The following table contains calculated outward shift of the neighbours, maximum gap near the Fermi level and maximum shift of a host atom for 10 point defects in crystals that contain carbon. All calculations used PBEsol and were run in VASP.

```
crystal,crystal structure,defect,mean outward shift of neighbours (Å),max. gap near the Fermi level (eV),max. shift of a host atom (Å)
CaCO3,R-3c,"O vacancy, cell of 29 atoms",-0.3,3.162,0.33
Si5CN8,I-4,"Si-on-C antisite, cell of 56 atoms",0.2,2.474,0.22
AlInTeC,R3m,"C vacancy, cell of 27 atoms",-0.7,0.756,0.73
Si4GeC5,P3m1,"Ge-on-Si antisite (site 4 of 4), cell of 40 atoms",0.1,1.566,0.07
SiC,R3m,"C vacancy (site 1 of 5), cell of 39 atoms",0.0,0.670,0.10
MgCO3,R-3c,"O vacancy, cell of 29 atoms",-0.2,3.347,0.18
Si5SnC6,Cm,"Si vacancy (site 1 of 5), cell of 35 atoms",0.0,0.616,0.65
TiSiC2,P3m1,"C vacancy (next to 4 Ti), +2% biaxial strain in the (0001) plane, cell of 31 atoms",-0.1,0.698,0.07
SiPbC2,P3m1,"Pb-on-Si antisite (site 1 of 2), cell of 32 atoms",0.2,0.387,0.30
ZnCO3,R-3c,"Zn-on-C antisite, cell of 40 atoms",0.5,3.276,0.47
```

We find no consistent trend linking the outward shift of the neighbours to the maximum gap near the Fermi level among the entries listed. The values of maximum gap near the Fermi level span the interval between 0.387 eV, for the Pb-on-Si antisite in SiPbC2, and 3.347 eV, for the O vacancy in MgCO3. Averaged over the 3 crystals that contain oxygen, the maximum gap near the Fermi level is 3.262 eV. For the other crystals the average is 1.024 eV.